**Minimum direct gap, effective electron mass and volume per atom across crystals of two elements**

I ran r2SCAN calculations in GPAW 26.7.0 on 9 crystals of two elements, and the table below collects their minimum direct gap, effective electron mass and volume per atom. The mean atomic mass is not a calculated result. It follows directly from the formula.

```
crystal     structure  minimum direct gap (eV)  mean atomic mass (u)  electron mass (mₑ)  volume per atom (Å³)
BaTe        rock salt                     2.34                132.47               0.372                 44.32
AgBr             Cmcm                     2.09                 93.89               0.203                 23.28
RbBr        rock salt                     4.89                 82.69               0.387                 41.51
ZnO          wurtzite                     1.24                 40.69               0.192                 11.77
RbN3             R-3m                     4.75                 31.87               0.940                 23.36
K2O      antifluorite                     2.78                 31.40               0.415                 21.45
NaCl        rock salt                     6.00                 29.22               0.407                 21.95
TiO2           P3_221                     4.01                 26.62               1.215                 19.71
SiC5             P3m1                     3.64                 14.69               0.418                  7.25
```

As a rule, the volume per atom is larger where the mean atomic mass is higher, with some exceptions. I note an exception in ZnO and NaCl. The mean atomic mass is 40.69 u for ZnO and 29.22 u for NaCl, and the volume per atom is 11.77 Å³ and 21.95 Å³, so the volume per atom of ZnO is smaller. The volume per atom is largest for BaTe and smallest for SiC5, at 44.32 Å³ and 7.25 Å³ respectively.